On the Poisson's ratio, Debye temperature, density of states near the Fermi level and bulk modulus of crystals that contain cadmium

The table below lists the Poisson's ratio, Debye temperature, density of states near the Fermi level and bulk modulus of 15 crystals that contain cadmium. All values were calculated with PBEsol using GPAW.

```
crystal,structure,Poisson's ratio,elastic Debye temperature (K),DOS within 0.2 eV of the Fermi level (states/eV per atom),bulk modulus (GPa)
CsCdSb,P4/nmm,0.272,135.8,0.1,19
CaCdAu2,Heusler,0.388,161.4,0.4,79
MgZnCdTe3,P3m1,0.338,182.6,0.3,42
Cd3Pd2,P-3m1,0.391,200.1,0.4,103
MgCd,R-3m,0.347,208.1,0.4,47
Cd3Ni,Cu3Au type,0.358,236.1,0.4,101
CdSnAs2,R-3m,0.322,242.9,0.5,74
HfCd2,cubic Laves,0.293,263.3,1.2,108
CdPd,P4/mmm,0.351,264.5,0.2,135
CdPtS2,P4/mmm,0.353,272.8,0.3,122
TaCd3,Cu3Au type,0.296,277.3,0.4,120
Cd3Mo,Cu3Au type,0.313,292.2,0.6,123
NbCd3,Cu3Au type,0.287,304.0,0.4,113
CdCuO2,P4/mmm,0.393,333.5,0.6,164
CdO,rock salt,0.352,345.6,0.2,148
```

The bulk modulus tends to be higher where the Debye temperature is higher. Comparison of NbCd3 with CdPd shows a departure from this pattern. The Debye temperature of NbCd3 is higher (304.0 K compared with 264.5 K), whereas its bulk modulus is lower (113 GPa compared with 135 GPa). The highest bulk modulus in the table is found for CdCuO2 (164 GPa), and the lowest bulk modulus for CsCdSb (19 GPa).